Data set of crystals of space group C2/m with density and volume per atom

With PBEsol in SIESTA, the density and volume per atom were calculated for 12 crystals of space group C2/m. The table collects the results. The mean atomic mass is not a result of the calculations. It follows directly from the chemical formula.

\begin{tabular}{lrrr}
\hline
crystal & density (g/cm³) & mean atomic mass (u) & volume per atom (Å³) \\
\hline
Al6C5 & 3.1 & 20.2 & 10.662 \\
Ca2LiAl3 & 2.2 & 28.0 & 21.375 \\
GeO2 & 5.7 & 34.9 & 10.127 \\
Zr2HfSiO8 & 6.3 & 43.1 & 11.342 \\
Al6CuRu2 & 5.7 & 47.5 & 13.837 \\
Ca4ScNbSe8 & 4.2 & 66.4 & 26.260 \\
NbAs2 & 7.5 & 80.9 & 18.000 \\
Ta2MoC3 & 12.7 & 82.3 & 10.733 \\
Ta4NbC5 & 13.2 & 87.7 & 10.989 \\
Ni3Sn2Bi2 & 10.3 & 118.8 & 19.132 \\
Pb3Te2Se & 8.2 & 159.3 & 32.211 \\
SnPb3 & 10.4 & 185.1 & 29.650 \\
\hline
\end{tabular}

On the whole, density follows mean atomic mass: where the mean atomic mass is higher, the density tends to be higher. Against this tendency, Pb3Te2Se has a higher mean atomic mass than Ta2MoC3 (159.3 u against 82.3 u) but a lower density (8.2 g/cm³ against 12.7 g/cm³). Because density is mean atomic mass over volume per atom, Pb3Te2Se can be less dense than Ta2MoC3 while having the heavier atoms. Each atom of Pb3Te2Se occupies 32.211 Å³, whereas in Ta2MoC3 it occupies 10.733 Å³. Likewise, Ca4ScNbSe8 has a higher mean atomic mass than Zr2HfSiO8 (66.4 u and 43.1 u, respectively), while its density is lower than that of Zr2HfSiO8 (4.2 g/cm³ against 6.3 g/cm³). Ca4ScNbSe8 is the less dense of the two even though its atoms are heavier. The reason is that they take up more room, with a volume per atom of 26.260 Å³ against 11.342 Å³ for Zr2HfSiO8. The highest density in the table belongs to Ta4NbC5, at 13.2 g/cm³, and the lowest to Ca2LiAl3, at 2.2 g/cm³.